### Mean nearest-neighbour distance and formation energy for crystals that contain zirconium

The table lists the mean nearest-neighbour distance and formation energy of 13 crystals that contain zirconium, calculated with r2SCAN in VASP.

| crystal | mean nearest-neighbour distance (Å) | formation energy (eV/atom) |
|---|---|---|
| ZrWC2 (Pmm2) | 2.22 | −0.10 |
| ZrTiSi2Ge2 (P2) | 2.61 | −0.46 |
| Zr2TiMoSi4 (Pm) | 2.53 | −0.69 |
| ZrTiW2N4 (I-4m2) | 2.15 | −0.89 |
| Zr5MoN6 (P-6m2) | 2.25 | −1.62 |
| ZrHfTi4N6 (Cm) | 2.11 | −1.95 |
| ZrHf5N6 (P2/m) | 2.24 | −1.99 |
| ZrHf3N4 (C2/m) | 2.25 | −1.99 |
| ZrHfPb2O6 (Pmm2) | 2.13 | −2.80 |
| LaZrNO2 (Imma) | 2.17 | −3.06 |
| NaLaZr2O6 (Imm2) | 2.15 | −3.51 |
| ZrTiO4 (P2_1) | 1.99 | −3.53 |
| Zr2HfTiO8 (C222) | 2.01 | −3.68 |

The formation energy and the mean nearest-neighbour distance tend to rise together: where the formation energy is higher, the mean nearest-neighbour distance is usually larger. The tendency does not hold for ZrHfTi4N6 and LaZrNO2. With a formation energy of −1.95 eV/atom against −3.06 eV/atom, ZrHfTi4N6 still has a mean nearest-neighbour distance of 2.11 Å, which is smaller than the 2.17 Å of LaZrNO2. The same happens for ZrTiW2N4 compared with ZrHf5N6. With −0.89 eV/atom against −1.99 eV/atom, ZrTiW2N4 has the higher formation energy of the two, while its mean nearest-neighbour distance (2.15 Å) is smaller than that of ZrHf5N6 (2.24 Å). ZrWC2 has the highest formation energy, at −0.10 eV/atom. Zr2HfTiO8 has the lowest, at −3.68 eV/atom. These calculations say nothing about whether each crystal can be made. Some of them have never been more than hypothetical.